# Data set: crystals that contain carbon and their transverse speed of sound, density and bulk modulus

The transverse speed of sound, density and bulk modulus of 16 crystals that contain carbon are given below. These values come from calculations with SevenNet-l3i5 in SevenNet.

```json
[
  {"crystal": "Al2CO", "structure": "R3m", "transverse speed of sound (km/s)": 4.610, "density (g/cm³)": 2.9, "bulk modulus (GPa)": 148},
  {"crystal": "Si7GeC8", "structure": "P3m1", "transverse speed of sound (km/s)": 5.944, "density (g/cm³)": 3.5, "bulk modulus (GPa)": 209},
  {"crystal": "Si3GeC2", "structure": "Cm", "transverse speed of sound (km/s)": 3.828, "density (g/cm³)": 3.7, "bulk modulus (GPa)": 113},
  {"crystal": "NbVSi3C5", "structure": "P3m1", "transverse speed of sound (km/s)": 4.000, "density (g/cm³)": 4.2, "bulk modulus (GPa)": 189},
  {"crystal": "TiVSiC", "structure": "R3m", "transverse speed of sound (km/s)": 3.772, "density (g/cm³)": 4.7, "bulk modulus (GPa)": 196},
  {"crystal": "Ti3Nb3Al2C4", "structure": "P3m1", "transverse speed of sound (km/s)": 3.974, "density (g/cm³)": 5.5, "bulk modulus (GPa)": 180},
  {"crystal": "Ti3Nb3Al2C4", "structure": "P-3m1", "transverse speed of sound (km/s)": 3.997, "density (g/cm³)": 5.5, "bulk modulus (GPa)": 180},
  {"crystal": "ZrTaSiC", "structure": "R3m", "transverse speed of sound (km/s)": 3.060, "density (g/cm³)": 8.6, "bulk modulus (GPa)": 173},
  {"crystal": "HfNb2C3", "structure": "P-3m1", "transverse speed of sound (km/s)": 4.200, "density (g/cm³)": 9.4, "bulk modulus (GPa)": 271},
  {"crystal": "HfCrCN", "structure": "R3m", "transverse speed of sound (km/s)": 2.441, "density (g/cm³)": 10.1, "bulk modulus (GPa)": 235},
  {"crystal": "TaNbC2", "structure": "Pmmn", "transverse speed of sound (km/s)": 3.852, "density (g/cm³)": 10.9, "bulk modulus (GPa)": 311},
  {"crystal": "Ti2Ta5SiC6", "structure": "R3m", "transverse speed of sound (km/s)": 3.207, "density (g/cm³)": 11.1, "bulk modulus (GPa)": 242},
  {"crystal": "Hf7TiC5", "structure": "Cm", "transverse speed of sound (km/s)": 2.699, "density (g/cm³)": 11.5, "bulk modulus (GPa)": 169},
  {"crystal": "NbWC", "structure": "R3m", "transverse speed of sound (km/s)": 2.281, "density (g/cm³)": 11.7, "bulk modulus (GPa)": 208},
  {"crystal": "Hf3C2N", "structure": "I4/mmm", "transverse speed of sound (km/s)": 3.478, "density (g/cm³)": 12.9, "bulk modulus (GPa)": 255},
  {"crystal": "TaWC", "structure": "P3m1", "transverse speed of sound (km/s)": 2.247, "density (g/cm³)": 15.4, "bulk modulus (GPa)": 220}
]
```

The highest density in the table belongs to TaWC, at 15.4 g/cm³. The lowest belongs to Al2CO, at 2.9 g/cm³. Next we compare the transverse speed of sound with the density. Crystals with a higher transverse speed of sound mostly have a lower density.

An exception to the trend: HfNb2C3 has a higher transverse speed of sound than Si3GeC2 (4.200 km/s against 3.828 km/s), but a higher density (9.4 g/cm³ against 3.7 g/cm³). For Si3GeC2 and TaNbC2, the transverse speed of sound is almost the same, at 3.828 km/s and 3.852 km/s. The density is clearly different. It is 3.7 g/cm³ for Si3GeC2 and 10.9 g/cm³ for TaNbC2. The mean density depends on the group. It is 4.6 g/cm³ for the 3 crystals that contain aluminium. It is 9.1 g/cm³ for those that do not.